For 16 films that contain silicon I calculated the work function and density of states near the Fermi level with LDA, using VASP. The results are in the table. All structures had been relaxed with PBE first, and the calculations here were done on those.

| crystal | crystal structure | film | work function (eV) | DOS within 0.2 eV of the Fermi level (states/eV per atom) |
|---|---|---|---|---|
| Si2GeC(100) | Pmn2_1 | 11.7 Å | 4.96 | 0.106 |
| Pd6SiGe2(10-10) | P-62m | 11.6 Å | 4.98 | 0.316 |
| SiGe2Pb(11-20) | P3m1 | 10.6 Å | 4.45 | 0.346 |
| CoNi2Si6(100) | I4/mmm | 3.8 Å | 4.78 | 0.437 |
| CoSi2(111) | fluorite | 15.5 Å | 5.28 | 0.475 |
| PdPtSi2(010) | Pmc2_1 | 6.1 Å | 5.22 | 0.476 |
| NiPdSi2(010) | Pmc2_1 | 5.9 Å | 4.59 | 0.572 |
| BaSi2(11-20) | CdI2 type | 6.1 Å | 3.36 | 0.581 |
| WSiGe(100) | I4mm | 9.9 Å | 5.07 | 0.586 |
| PtSi(010) | Pnma | 3.6 Å | 5.17 | 0.628 |
| TiPtSi2(100) | Pmn2_1 | 7.1 Å | 4.07 | 0.638 |
| NbPdSi(001) | Pnma | 15.0 Å | 4.49 | 0.696 |
| TiNbSi4(110) | F222 | 4.2 Å | 4.38 | 0.767 |
| MoSiGe(110) | I4mm | 4.6 Å | 4.52 | 0.769 |
| CoNiSi2(110) | Pmm2 | 4.4 Å | 5.18 | 0.804 |
| TiSi(010) | Pnma | 3.6 Å | 4.51 | 0.921 |

The work function ranged from 3.36 eV for BaSi2(11-20) up to 5.28 eV for CoSi2(111). The work function did not follow the density of states near the Fermi level in any clear way here. A close pair in density of states near the Fermi level was BaSi2(11-20) and WSiGe(100), at 0.581 states/eV per atom and 0.586 states/eV per atom. Their work function was not close at all: 3.36 eV and 5.07 eV.